### Table of net spin moments per atom for crystals that contain oxygen

The 6 crystals that contain oxygen in the table come with their net spin moments per atom. These are HSE03 results from VASP 6.6.1. Before these calculations, all structures had been relaxed with PBEsol. Note on the mass column: these values come from the formulas, not from the calculations.

```
crystal,mean atomic mass (u),net moment per atom (μB)
La2TiFeO6 (R-3),47.8,0.4
HfRuPb2O6 (I4/m),79.0,0.2
BiFeO3 (cubic perovskite),62.6,1.0
TaNbV2O8 (Pmm2),42.0,0.3
GdYO3 (P3m1),58.8,1.4
LaFeSb2O6 (R3),53.4,0.5
```

GdYO3 has the largest net spin moment per atom here (1.4 μB). HfRuPb2O6 has the smallest (0.2 μB). The net spin moment per atom does not follow the mean atomic mass in any obvious way.